We calculated formation energy and band gap for 20 crystals of space group I-42m that contain sulfur with r2SCAN, using VASP, and put the results in the table below.

| crystal | formation energy (eV/atom) | band gap (eV) |
|---|---|---|
| CdAu2SnS4 | -0.28 | 0.000 |
| Na2SrPbS4 | -1.19 | 2.060 |
| BeAg2SnS4 | -0.52 | 0.795 |
| Cu2HgSbS4 | -0.22 | 0.000 |
| GaInCu2S4 | -0.68 | 0.608 |
| NbCu3S4 | -0.67 | 0.516 |
| Na3AsS4 | -0.87 | 2.717 |
| LiCu2SbS4 | -0.55 | 0.427 |
| GaCd2AuS4 | -0.62 | 0.770 |
| ZnAg2PbS4 | -0.36 | 0.000 |
| ZnAg2SnS4 | -0.48 | 0.670 |
| BeAg2PbS4 | -0.40 | 0.000 |
| Li3PS4 | -1.10 | 3.309 |
| GaInAu2S4 | -0.41 | 0.000 |
| Cu2PS4 | -0.34 | 0.000 |
| CdAg2SiS4 | -0.57 | 1.400 |
| BeAg2GeS4 | -0.49 | 1.123 |
| Na2SrSiS4 | -1.50 | 3.564 |
| ZnAg2SiS4 | -0.59 | 1.660 |
| MgZn2CdS4 | -1.09 | 2.623 |

Crystals with a larger band gap mostly have a lower formation energy. It doesn't hold for BeAg2GeS4 compared with NbCu3S4. Its band gap is larger (1.123 eV against 0.516 eV), yet its formation energy, at -0.49 eV/atom, is higher than that of NbCu3S4, at -0.67 eV/atom. If you split off the 3 crystals that contain sodium, their average formation energy is -1.19 eV/atom, compared with -0.55 eV/atom for the others. The series BeAg2GeS4 -0.49 eV/atom, BeAg2SnS4 -0.52 eV/atom, BeAg2PbS4 -0.40 eV/atom changes just one element down the group, yet formation energy has no consistent direction. The highest formation energy in the table belongs to Cu2HgSbS4, at -0.22 eV/atom, and the lowest to Na2SrSiS4, at -1.50 eV/atom.